Crystals of space group Pm that contain selenium: computed volume per atom and lattice parameter b

For 12 crystals of space group Pm that contain selenium, the volume per atom and lattice parameter b were calculated with rev-vdW-DF2 using VASP, and the results are collected in the following table.

```
crystal       volume per atom (Å³)   b (Å)
Mo4Te6SeS                    23.88  3.4571
V3WTe7Se                     23.88  3.4345
CdSnTeSe                     27.96  4.2827
ZrTaSe2S2                    21.86  3.5375
ZrSnSe2S2                    24.59  3.7181
Ge2Sn2Te3Se                  28.98  4.2311
HfPtSe3S                     22.22  3.6993
Sc2Sb2Te3Se3                 28.22  4.0567
Sn4Te2Se3S2O                 25.28  3.7790
ReSnTe2Se2                   25.54  3.4970
WMo3Te3Se3S2                 21.67  3.3536
HfSeS                        23.44  3.6739
```

With 4.2827 Å, CdSnTeSe shows the largest lattice parameter b of the set, whereas WMo3Te3Se3S2, at 3.3536 Å, shows the smallest lattice parameter b. In most cases, a crystal with a larger lattice parameter b also has a larger volume per atom. An exception to the tendency is found in ZrTaSe2S2 and V3WTe7Se, where the lattice parameter b is larger for ZrTaSe2S2 (3.5375 Å versus 3.4345 Å) while the volume per atom of ZrTaSe2S2 is smaller (21.86 Å³ versus 23.88 Å³).